**Values of band gap, volume per atom and maximum atomic spin moment in crystals that contain oxygen**

This entry gives the calculated band gap, volume per atom and maximum atomic spin moment for 8 crystals that contain oxygen, obtained with HISS in the unnamed code. Unlike the other columns, the mean atomic mass follows directly from the formula, not from the calculations.

| crystal | structure | band gap (eV) | volume per atom (Å³) | mean atomic mass (u) | max. spin moment of an atom (μB) |
|---|---|---|---|---|---|
| NiO | R-3m | 5.76 | 9.02 | 37.3 | 1.73 |
| ZrVO4 | Pc | 3.81 | 10.52 | 34.4 | 0.83 |
| NiWO4 | P2/c | 4.51 | 10.58 | 51.1 | 1.78 |
| Lu2NiO4 | I4/mmm | 3.73 | 11.47 | 67.5 | 1.66 |
| GdYSc2O6 | Pmn2_1 | 7.20 | 12.27 | 43.2 | 6.92 |
| GdGaO3 | C2/m | 5.74 | 12.71 | 55.0 | 6.91 |
| La2NiO4 | I4/mmm | 3.25 | 13.32 | 57.2 | 1.68 |
| Gd2O3 | P-3m1 | 6.07 | 14.14 | 72.5 | 6.92 |

In most pairs of crystals, the one with the larger maximum atomic spin moment also has the larger band gap. La2NiO4 runs against this trend. Its maximum atomic spin moment is larger than that of ZrVO4 (1.68 μB against 0.83 μB), yet its band gap is smaller (3.25 eV against 3.81 eV). A mean maximum atomic spin moment of 6.92 μB holds for the 3 crystals that contain gadolinium, against 1.54 μB for the rest.